Ran 13 films that contain phosphorus in GPAW with r2SCAN. The table lists the resulting electron affinity, mean nearest-neighbour distance, band gap and surface energy.

\begin{tabular}{lrrrrrr}
\hline
crystal & crystal structure & film & electron affinity (eV) & mean nearest-neighbour distance (Å) & band gap (eV) & surface energy (J/m²) \\
\hline
Al2PN(11-20) & P3m1 & 3.5 Å & 2.89 & 1.9057 & 3.087 & 0.4 \\
B3AsP2(11-20) & P3m1 & 8.1 Å & 4.95 & 1.9453 & 0.776 & 1.9 \\
Al2BAsP2(100) & Imm2 & 5.5 Å & 5.12 & 2.1156 & 0.467 & 1.1 \\
AlP(10-10) & wurtzite & 6.7 Å & 3.80 & 2.2982 & 2.192 & 0.9 \\
ZnSiAsP(010) & Cc & 11.6 Å & 4.59 & 2.3001 & 0.993 & 0.9 \\
AlGeP(11-20) & P3m1 & 3.9 Å & 4.16 & 2.3143 & 1.301 & 0.8 \\
GaP(110) & zinc blende & 11.7 Å & 4.14 & 2.3506 & 1.461 & 0.9 \\
AlTlAsP(11-20) & P3m1 & 12.3 Å & 4.22 & 2.4541 & 0.791 & 0.4 \\
AlIn2As2P(010) & Imm2 & 18.7 Å & 3.89 & 2.4883 & 1.320 & 0.6 \\
InP(11-20) & wurtzite & 6.3 Å & 4.14 & 2.5251 & 1.548 & 0.7 \\
In2AsP(11-20) & R3m & 8.4 Å & 3.91 & 2.5542 & 1.382 & 0.6 \\
Sr3P4(010) & Fdd2 & 12.9 Å & 2.20 & 2.5891 & 1.140 & 0.6 \\
SrCaPCl(110) & P4/mmm & 12.1 Å & 2.43 & 2.8787 & 1.069 & 0.3 \\
\hline
\end{tabular}

Trend: higher surface energy, larger electron affinity. It holds for most rows, not all. AlP(10-10) and AlTlAsP(11-20) go against this. Surface energy: 0.9 J/m² for AlP(10-10), 0.4 J/m² for AlTlAsP(11-20). Electron affinity: 3.80 eV for AlP(10-10), 4.22 eV for AlTlAsP(11-20). So AlP(10-10) has the higher surface energy but the smaller electron affinity.

For electron affinity, Al2BAsP2(100) is at the top with 5.12 eV and Sr3P4(010) at the bottom with 2.20 eV. Mean electron affinity for the 6 crystals that contain arsenic: 4.45 eV. For the rest: 3.39 eV.